## Crystals of space group P6/mmm and their calculated elastic constant C12 and density of states near the Fermi level

We list below the elastic constant C12 and density of states near the Fermi level of 16 crystals of space group P6/mmm. None of these numbers is measured: all come from r2SCAN calculations run in the unnamed code.

| crystal | C12 (GPa) | DOS within 0.2 eV of the Fermi level (states/eV per atom) |
|---|---|---|
| MoB2 | 135 | 0.477 |
| VB2 | 122 | 0.380 |
| LiPt5 | 118 | 0.627 |
| HfNbB4 | 101 | 0.223 |
| ZrNbB4 | 92 | 0.228 |
| TiNbB4 | 89 | 0.235 |
| LaAg3B2 | 80 | 0.468 |
| LaAg2 | 76 | 0.783 |
| LiCu2 | 76 | 0.266 |
| TiB2 | 67 | 0.126 |
| HfB2 | 66 | 0.097 |
| ZrB2 | 52 | 0.100 |
| YB2 | 49 | 0.288 |
| LuB2 | 45 | 0.261 |
| Mn3CdGe2 | 44 | 0.422 |
| NaHg2 | 32 | 0.348 |

We find no clear connection between the density of states near the Fermi level and the elastic constant C12 of these crystals.